**Calculated values: density of states near the Fermi level and substitution energy of point defects in crystals that contain silicon**

Each of the 17 point defects in crystals that contain silicon below is given with its density of states near the Fermi level and substitution energy. These were calculated with PBEsol in VASP 6.6.1.

```
crystal      crystal structure                                                             defect  DOS within 0.4 eV of the Fermi level (states/eV per atom)  substitution energy (eV)
NbSi2                   P6_422                                         Mo-doped, cell of 27 atoms                                                       0.33                     0.337
Ti2WMoSi4                 Pmm2                                         Hf-doped, cell of 32 atoms                                                       0.45                     0.444
SiGe2C                    P3m1                                         Al-doped, cell of 32 atoms                                                       0.15                    -1.131
PdPtSi2                 P2_1/m  Au-doped, −3% biaxial strain in the (010) plane, cell of 32 atoms                                                       0.25                     1.684
Si5C3                       Pm                                         As-doped, cell of 32 atoms                                                       0.18                     0.723
MgSi                       P-1                                         Zn-doped, cell of 36 atoms                                                       0.28                     0.805
NiSi                     P2_13                                         As-doped, cell of 32 atoms                                                       0.36                     1.250
Hf2SiGeTe2               P-4m2                                         Ta-doped, cell of 24 atoms                                                       0.24                     1.346
TiSi2                     Fddd                                         Mo-doped, cell of 36 atoms                                                       0.32                     0.166
W5Si6Ge4                    Cm                                         Zn-doped, cell of 30 atoms                                                       0.23                     0.398
Ti3TaSi4                  Pmmm                                         Nb-doped, cell of 32 atoms                                                       0.59                    -0.247
Ni2MoSi3                   R3m                                         Sb-doped, cell of 24 atoms                                                       0.51                     1.472
CaSi2                     R-3m                                         Na-doped, cell of 24 atoms                                                       0.17                     1.397
La2AuPt3Si4                 C2                                         Al-doped, cell of 30 atoms                                                       0.40                    -0.154
Cr3Si                    Pm-3n                                         Mn-doped, cell of 32 atoms                                                       0.71                     0.008
Ti8Si7Ge                  Fmmm                                         Ga-doped, cell of 32 atoms                                                       0.61                     0.259
PdPt3Si4                    Pm                                         Fe-doped, cell of 32 atoms                                                       0.26                     0.052
```

Au-doped PdPtSi2 has the highest substitution energy in the table, 1.684 eV. Al-doped SiGe2C has the lowest substitution energy, -1.131 eV. Sorting these crystals by substitution energy gives no clear order in density of states near the Fermi level.

The defects carry no charge. Atoms are exchanged with the pure elements in the energies given.